Listed below are the bulk modulus, mean nearest-neighbour distance, Debye temperature and formation energy of 10 crystals that contain sulfur. All values are calculated, with PET-OMat-S as the method and UPET as the program.

```
crystal      structure  bulk modulus (GPa)  mean nearest-neighbour distance (Å)  elastic Debye temperature (K)  formation energy (eV/atom)
Cd8Te3Se4S         R3m                40.2                                2.691                         169.21                      −0.546
ZnSbS             Pnma                31.3                                2.489                         175.68                      −0.270
CdHgS2            P3m1                51.3                                2.580                         187.32                      −0.384
Cd5HgSeS5         P31m                50.7                                2.583                         199.60                      −0.558
SrAg2S2       I4_1/amd                38.4                                2.511                         202.56                      −0.919
Mg4Cd4Se3S5        R3m                50.0                                2.536                         238.47                      −0.980
Mg2Zn4Te3S3       P3m1                48.4                                2.462                         244.37                      −0.787
LiAlS2             R3m                38.2                                2.242                         378.68                      −1.156
Ta4SeS3N4         I4mm               193.3                                2.307                         404.73                      −0.844
ScMn3S4          Pm-3m                71.7                                2.577                         418.80                      −0.893
```

The table shows a tendency for the formation energy to decrease as the Debye temperature increases, though not without exceptions. This does not hold for Ta4SeS3N4 and Mg4Cd4Se3S5. The Debye temperature is 404.73 K for Ta4SeS3N4 and 238.47 K for Mg4Cd4Se3S5, while the formation energy is −0.844 eV/atom and −0.980 eV/atom, so the formation energy of Ta4SeS3N4 is higher. Although the Debye temperature of Cd5HgSeS5 (199.60 K) is close to that of SrAg2S2 (202.56 K), their formation energies differ markedly, at −0.558 eV/atom and −0.919 eV/atom.